Here are 13 point defects in crystals that contain molybdenum. For each one the table gives the maximum atomic spin moment and gap between filled and empty levels. These are calculated values, from PBE runs in Quantum ESPRESSO 7.5.

```json
[
  {"crystal": "CdMoSnO6", "crystal structure": "P312", "defect": "H interstitial, cell of 28 atoms", "max. spin moment of an atom (μB)": 0.18, "gap between filled and empty levels (eV)": 0.11},
  {"crystal": "W3MoO12", "crystal structure": "P4", "defect": "4.17% N", "max. spin moment of an atom (μB)": 0.43, "gap between filled and empty levels (eV)": 0.00},
  {"crystal": "Ca2WMoO8", "crystal structure": "C2", "defect": "6.25% N", "max. spin moment of an atom (μB)": 0.50, "gap between filled and empty levels (eV)": 0.76},
  {"crystal": "Ba2Sr2RuMoO8", "crystal structure": "Amm2", "defect": "Ba vacancy (site 1 of 2), cell of 27 atoms", "max. spin moment of an atom (μB)": 0.66, "gap between filled and empty levels (eV)": 0.00},
  {"crystal": "MoSeS", "crystal structure": "–", "defect": "V-doped, sheet, cell of 36 atoms", "max. spin moment of an atom (μB)": 0.33, "gap between filled and empty levels (eV)": 0.05},
  {"crystal": "MoS2", "crystal structure": "–", "defect": "Mo-on-S antisite, sheet, cell of 36 atoms", "max. spin moment of an atom (μB)": 1.53, "gap between filled and empty levels (eV)": 0.29},
  {"crystal": "WMo2Ge6", "crystal structure": "C222", "defect": "Mo-on-Ge antisite (next to 5 Ge, 2 Mo and 3 W), cell of 36 atoms", "max. spin moment of an atom (μB)": 0.03, "gap between filled and empty levels (eV)": 0.00},
  {"crystal": "FeAgMo2O8", "crystal structure": "P2", "defect": "Cu interstitial, cell of 25 atoms", "max. spin moment of an atom (μB)": 3.42, "gap between filled and empty levels (eV)": 0.00},
  {"crystal": "CaMoO4", "crystal structure": "I4_1/a", "defect": "6.25% N", "max. spin moment of an atom (μB)": 0.50, "gap between filled and empty levels (eV)": 0.54},
  {"crystal": "CsInWMoO8", "crystal structure": "P3m1", "defect": "Cs interstitial, cell of 37 atoms", "max. spin moment of an atom (μB)": 0.11, "gap between filled and empty levels (eV)": 0.20},
  {"crystal": "Li2ZrMoO6", "crystal structure": "R3", "defect": "Co-doped, cell of 40 atoms", "max. spin moment of an atom (μB)": 2.30, "gap between filled and empty levels (eV)": 0.31},
  {"crystal": "Ba2NiMoO6", "crystal structure": "Fm-3m", "defect": "Ba vacancy, cell of 29 atoms", "max. spin moment of an atom (μB)": 1.55, "gap between filled and empty levels (eV)": 0.00},
  {"crystal": "MoSe2", "crystal structure": "–", "defect": "8.33% Fe, sheet", "max. spin moment of an atom (μB)": 1.43, "gap between filled and empty levels (eV)": 0.00}
]
```

These crystals show no clear relation between maximum atomic spin moment and gap between filled and empty levels.